This table collects the maximum atomic spin moments of 8 crystals that contain aluminium. The values come from HSEsol calculations carried out in VASP 6.6.1. Prior to the calculations, each structure was relaxed using PBE. Mean atomic mass is determined by the formula and was not calculated.

```json
[
  {"crystal": "GdYAl2O6", "structure": "R32", "mean atomic mass (u)": 39.61, "max. spin moment of an atom (μB)": 6.86},
  {"crystal": "MnAl", "structure": "CsCl type", "mean atomic mass (u)": 40.96, "max. spin moment of an atom (μB)": 3.50},
  {"crystal": "AlFe", "structure": "CsCl type", "mean atomic mass (u)": 41.41, "max. spin moment of an atom (μB)": 0.98},
  {"crystal": "NdAlO3", "structure": "R-3c", "mean atomic mass (u)": 43.84, "max. spin moment of an atom (μB)": 2.84},
  {"crystal": "La4Al3FeO12", "structure": "Im-3m", "mean atomic mass (u)": 44.22, "max. spin moment of an atom (μB)": 0.94},
  {"crystal": "GdAlO3", "structure": "R-3c", "mean atomic mass (u)": 46.45, "max. spin moment of an atom (μB)": 6.86},
  {"crystal": "La2AlRuO6", "structure": "P4/mmm", "mean atomic mass (u)": 50.19, "max. spin moment of an atom (μB)": 0.76},
  {"crystal": "MnAl2Te4", "structure": "I-42m", "mean atomic mass (u)": 88.47, "max. spin moment of an atom (μB)": 4.43}
]
```

Sorting by maximum atomic spin moment gives no consistent order in mean atomic mass.